Here are 12 films that contain aluminium, each with its electron affinity, ionisation energy and minimum direct gap as calculated by PBEsol. The calculations were run in Quantum ESPRESSO. These calculations start from structures that had already been relaxed, using PBE rather than the method applied here.

```
crystal             crystal structure                     film  electron affinity (eV)  ionisation energy (eV)  minimum direct gap (eV)
Al2O3(100)                          –  12 Å, Al at the surface                   2.752                    6.97                      4.3
KAlMo2O8(10-10)                 P-3m1                    9.7 Å                   5.764                    6.36                      0.7
GaAlP2(11-20)                     R3m                    7.8 Å                   4.318                    5.60                      1.7
AlAs(11-20)                  wurtzite                   10.1 Å                   3.965                    5.46                      1.7
Al2AsP(11-20)                     R3m                    6.0 Å                   5.157                    5.46                      0.3
AlB2AsP2(11-20)                  P3m1                    7.0 Å                   4.702                    5.41                      0.8
AlGaInP3(010)                    Imm2                    8.0 Å                   4.183                    5.38                      1.5
Al2Ga2InAs5(11-20)                R3m                    6.2 Å                   4.817                    5.17                      0.5
AlBN2(11-20)                        –    9 Å, N at the surface                   2.670                    5.11                      2.6
Al3SbAsP(010)                    Imm2                    8.2 Å                   4.296                    4.97                      1.0
Al2CS(11-20)                      R3m                    8.6 Å                   4.077                    4.66                      0.8
RbAlO2(010)                    Pna2_1                    4.0 Å                   1.994                    4.22                      2.2
```

There is a general tendency in the table for a larger electron affinity to go along with a smaller minimum direct gap. Compare GaAlP2(11-20) and Al2CS(11-20): the electron affinity is larger for GaAlP2(11-20) (4.318 eV, against 4.077 eV), while the minimum direct gap is larger (1.7 eV, against 0.8 eV).